## Table of formation energy, maximum zone-centre phonon frequency without LO shift, minimum optical phonon frequency and mean nearest-neighbour distance, crystals that contain niobium

For 8 crystals that contain niobium, the formation energy, maximum zone-centre phonon frequency without LO shift, minimum optical phonon frequency and mean nearest-neighbour distance were calculated in SIESTA with PBE. The results are tabulated here.

```
crystal     structure  formation energy (eV/atom)  max. phonon at Γ, no LO shift (cm⁻¹)  min. optical phonon at Γ (cm⁻¹)  mean nearest-neighbour distance (Å)
NbSi2          I4/mmm                     -0.4678                                327.59                           263.49                                2.697
Nb3Si      Cu3Au type                     -0.2441                                267.61                           194.00                                2.882
NbMo             Cmmm                     -0.0814                                241.49                           190.06                                2.784
NbAl2Ni        I4/mmm                     -0.1669                                330.50                           137.88                                2.672
NaLiNb2O6          R3                     -2.5970                                868.44                           114.47                                1.972
Li2NbSbO6         R-3                     -2.0457                                778.45                           103.16                                1.997
NbAg3S4         P-43m                     -0.5561                                378.49                            42.13                                2.430
Na2TaNbO6      P4/mmm                     -2.6338                                901.87                          -117.03                                2.151
```

A higher maximum zone-centre phonon frequency without LO shift mostly goes with a smaller mean nearest-neighbour distance in this table. Nb3Si runs against this: its maximum zone-centre phonon frequency without LO shift is higher than that of NbMo (267.61 cm⁻¹ against 241.49 cm⁻¹), yet its mean nearest-neighbour distance is larger (2.882 Å against 2.784 Å). For Nb3Si the mean nearest-neighbour distance is 2.882 Å, the largest mean nearest-neighbour distance listed. For NaLiNb2O6 it is 1.972 Å, the smallest mean nearest-neighbour distance listed. The table lists phonon frequencies, with imaginary ones written as negative numbers. A single imaginary frequency is enough to show that the structure is not stable in this form. Caveat: makeability is not tested here, and some of these crystals exist only on paper.